The table below holds the electron affinity, band gap, ionisation energy and mean nearest-neighbour distance of 6 films that contain aluminium. All values were calculated with PBE in Quantum ESPRESSO 7.5.

```
crystal         crystal structure                    film  electron affinity (eV)  band gap (eV)  ionisation energy (eV)  mean nearest-neighbour distance (Å)
Al2O3(0001)                  R-3c                   8.7 Å                    1.87            4.7                    6.54                                 1.81
LaScAl2O6(100)               Imm2                   8.0 Å                    3.23            3.0                    6.23                                 1.96
AlN(110)              zinc blende                  14.0 Å                    2.96            2.6                    5.61                                 1.87
Al3As2P(110)                    –  12 Å, P at the surface                    4.35            1.0                    5.38                                 2.42
AlGaIn2N4(010)                 Cm                   5.0 Å                    4.61            0.6                    5.22                                 1.94
Al2PN(100)                  P-4m2                   5.3 Å                    4.41            0.2                    4.64                                 2.03
```

The band gap of Al2O3(0001), 4.7 eV, is the largest in the table, and that of Al2PN(100), 0.2 eV, is the smallest. Every crystal holds the same place in the order of ionisation energy as in the order of band gap.